This table gives the Young's modulus and lattice parameter a of 9 crystals with the Heusler structure as calculated with PET-OMat-S in UPET 0.3.1.

```
crystal,Young's modulus (GPa),a (Å)
KNa2Bi,23,7.98
KNa2Sb,28,7.81
KNa2As,28,7.45
KNa2P,30,7.27
LiCd2Ru,83,6.50
NbV2W,68,6.25
TiV2W,93,6.20
AlNi2Ge,107,5.81
MnCo2Si,251,5.63
```

As a rule, where the lattice parameter a is larger, the Young's modulus is lower. Compare LiCd2Ru with NbV2W: although LiCd2Ru has the larger lattice parameter a, 6.50 Å as opposed to 6.25 Å, its Young's modulus (83 GPa) is higher than that of NbV2W (68 GPa).